The following table gives calculated values for 10 crystals of space group I4/mmm: the volume per atom and density, obtained with PET-OMAD-S in UPET. The mean atomic mass is not a result of the calculations. It follows directly from the chemical formula.

| crystal | volume per atom (Å³) | density (g/cm³) | mean atomic mass (u) |
|---|---|---|---|
| TaPd3 | 14.916 | 13.92 | 125.05 |
| W3Si4Ge2 | 13.881 | 10.75 | 89.90 |
| Zr2Au | 20.465 | 10.26 | 126.47 |
| AlTc2 | 13.758 | 8.96 | 73.66 |
| CuSn2 | 20.888 | 7.98 | 100.32 |
| Ta2O5 | 18.819 | 5.57 | 63.13 |
| KGa2In2 | 24.914 | 5.44 | 81.64 |
| Cs3KI2Cl2 | 46.937 | 3.37 | 95.32 |
| TiAl4Cu | 18.165 | 3.34 | 36.56 |
| KNa2BN2 | 15.171 | 2.26 | 20.65 |

The density mostly follows the mean atomic mass: crystals with a higher mean atomic mass generally show a higher density. An exception can be seen in Cs3KI2Cl2 and AlTc2. With a mean atomic mass of 95.32 u against 73.66 u, Cs3KI2Cl2 has the higher mean atomic mass, and still its density is lower: 3.37 g/cm³ against 8.96 g/cm³ for AlTc2. With a volume per atom of 46.937 Å³, the atoms of Cs3KI2Cl2 are spread more widely than those of AlTc2 at 13.758 Å³. This is why Cs3KI2Cl2 is the less dense of the two even though its atoms are heavier. Likewise, the tendency does not hold for CuSn2 and W3Si4Ge2. CuSn2 has the higher mean atomic mass of the two (100.32 u, while W3Si4Ge2 has 89.90 u), and yet its density (7.98 g/cm³) is lower than that of W3Si4Ge2 (10.75 g/cm³). For CuSn2 the lower density follows from the space its atoms occupy. Each atom has 20.888 Å³, while in W3Si4Ge2 each has 13.881 Å³, and this outweighs the heavier atoms of CuSn2.